For a first look at crystals that contain tungsten, the table shows the density of states near the Fermi level and Fermi velocity of 8 of them, as calculated with r2SCAN+SOC in VASP 6.6.1. A different method, r2SCAN, was used earlier to relax the crystal structures. The mean atomic mass only depends on which atoms are in the formula, so it is not part of the calculated results.

| crystal | mean atomic mass (u) | DOS within 0.2 eV of the Fermi level (states/eV per atom) | mean Fermi velocity (×10⁵ m/s) |
|---|---|---|---|
| VWSiC (Pmm2) | 68.72 | 0.54 | 2.819 |
| WMoN2 (Pmm2) | 76.95 | 0.52 | 5.345 |
| NbWSiC (Pmm2) | 79.21 | 0.44 | 3.890 |
| WMoSiC (Pmm2) | 79.97 | 0.46 | 3.710 |
| TaWSi2 (R-3m) | 105.24 | 0.71 | 4.653 |
| WMo3 (Cmmm) | 117.92 | 0.54 | 7.481 |
| NbW2 (CdI2 type) | 153.53 | 0.41 | 7.805 |
| NbW3 (Cmmm) | 161.11 | 0.36 | 7.290 |

The highest Fermi velocity belongs to NbW2 (7.805 ×10⁵ m/s), and the lowest to VWSiC (2.819 ×10⁵ m/s). Crystals with a higher mean atomic mass mostly have a higher Fermi velocity as well. Here is one case that does not fit: the mean atomic mass is 79.97 u for WMoSiC and 76.95 u for WMoN2, while the Fermi velocity is 3.710 ×10⁵ m/s for WMoSiC and 5.345 ×10⁵ m/s for WMoN2, so WMoSiC has the lower Fermi velocity of the two. Averaged over the 4 crystals that contain silicon, the Fermi velocity is 3.768 ×10⁵ m/s. Over all the others, it is 6.980 ×10⁵ m/s.

These results don't tell us which crystals can be made in practice. Some of the crystals here exist only on paper.